The table below lists the mean nearest-neighbour distance, surface energy and work function of 8 films with (10-10) faces that contain silicon. I calculate all values with PBE in the unnamed code.

```
crystal	crystal structure	film	mean nearest-neighbour distance (Å)	surface energy (J/m²)	work function (eV)
SiGe2Pb3C6(10-10)	P31m	10.4 Å	2.00	0.99	4.73
PdPtSi(10-10)	P-62m	5.6 Å	2.41	1.56	4.87
SiSnC2(10-10)	P6_3mc	14.5 Å	1.94	1.57	4.98
NiPdSi(10-10)	P-62m	21.2 Å	2.36	1.71	4.71
Co2NiSi6(10-10)	P-3m1	9.9 Å	2.29	1.81	4.94
TiReSi(10-10)	P-62m	19.7 Å	2.51	2.75	4.51
Ni3W2Si(10-10)	P6_3/mmc	4.1 Å	2.36	2.80	4.51
TiCoSi(10-10)	P-62m	10.4 Å	2.41	2.80	3.93
```

Crystals with a higher surface energy mostly have a smaller work function, though not without exception. Against this tendency, SiSnC2(10-10) has a higher surface energy than SiGe2Pb3C6(10-10) (1.57 J/m² against 0.99 J/m²) and yet a larger work function (4.98 eV against 4.73 eV).